For 12 point defects in crystals that contain yttrium we calculated the outward shift of the neighbours, maximum shift of a host atom and gap between filled and empty levels with PBEsol, using VASP, and the results are collected in the table below.

| crystal | crystal structure | defect | mean outward shift of neighbours (Å) | max. shift of a host atom (Å) | gap between filled and empty levels (eV) |
|---|---|---|---|---|---|
| YSc4GaN6 | P2/m | N vacancy (site 4 of 4), cell of 23 atoms | 0.067 | 0.16 | 0.00 |
| Y2TaNbO8 | P2 | Ta-on-Y antisite (site 2 of 2), cell of 24 atoms | -0.164 | 0.21 | 0.00 |
| YAl6GaN8 | Pm | Ga-on-Al antisite (site 1 of 6), cell of 32 atoms | 0.045 | 0.06 | 2.69 |
| La2YScO6 | Amm2 | O vacancy (next to 2 Sc), cell of 29 atoms | 0.000 | 0.10 | 0.86 |
| YSc2InN4 | I-4m2 | Sc-on-In antisite, cell of 32 atoms | -0.068 | 0.07 | 0.52 |
| YScO3 | R3c | Sc vacancy, cell of 29 atoms | 0.201 | 0.21 | 0.00 |
| YNbO4 | P2_1 | O vacancy (site 4 of 4), cell of 23 atoms | 0.022 | 0.09 | 0.20 |
| YAl4GaN6 | Cm | Ga-on-Al antisite (site 4 of 4), cell of 36 atoms | 0.045 | 0.06 | 2.64 |
| Y2InN3 | I4/mmm | N vacancy (next to 1 In and 5 Y), cell of 29 atoms | 0.070 | 0.14 | 0.00 |
| YAl2GaN4 | P-42m | Ga-on-Al antisite, cell of 32 atoms | 0.055 | 0.06 | 1.74 |
| Y2Sc2InN5 | Cm | In-on-Sc antisite (site 1 of 2), cell of 30 atoms | 0.071 | 0.09 | 1.14 |
| YSc4N5 | C2/m | Y-on-Sc antisite (site 2 of 2), cell of 30 atoms | 0.064 | 0.07 | 0.00 |

There is a general tendency for the gap between filled and empty levels to be smaller where the maximum shift of a host atom is larger. The O vacancy in La2YScO6 and the Y-on-Sc antisite in YSc4N5 run against this tendency. Although the maximum shift of a host atom of the O vacancy in La2YScO6 is larger, 0.10 Å as against 0.07 Å, its gap between filled and empty levels (0.86 eV) is larger than that of the Y-on-Sc antisite in YSc4N5 (0.00 eV). Taken as a group, the 3 crystals that contain aluminium average 2.36 eV in gap between filled and empty levels, against 0.30 eV for all other entries.